Below are the maximum shift of a host atom and outward shift of the neighbours for 8 indium vacancies. I obtained every value from PBE calculations run in GPAW 26.7.0.

```
crystal   crystal structure                                                               defect  max. shift of a host atom (Å)  mean outward shift of neighbours (Å)
LiInSe2              Pna2_1                                         In vacancy, cell of 31 atoms                           1.00                                  -0.5
Ga2InBi3               P3m1                                         In vacancy, cell of 23 atoms                           0.50                                  -0.5
In2AsP                P-4m2                                         In vacancy, cell of 31 atoms                           0.34                                  -0.2
GaIn2As3               P3m1                           In vacancy (site 2 of 2), cell of 23 atoms                           0.33                                  -0.3
ScIn3O6                  R3                           In vacancy (site 1 of 3), cell of 29 atoms                           0.32                                   0.2
InP                wurtzite                                         In vacancy, cell of 35 atoms                           0.17                                  -0.1
InPd                 P4/mmm  In vacancy, +1% biaxial strain in the (001) plane, cell of 31 atoms                           0.17                                   0.1
LiInTe2               I-42d                                         In vacancy, cell of 31 atoms                           0.14                                  -0.1
```

I see a general tendency for a larger maximum shift of a host atom to go with a smaller outward shift of the neighbours. I note an exception in the In vacancy in ScIn3O6 compared with the In vacancy in LiInTe2: its maximum shift of a host atom is larger (0.32 Å versus 0.14 Å), while its outward shift of the neighbours is larger (0.2 Å versus -0.1 Å).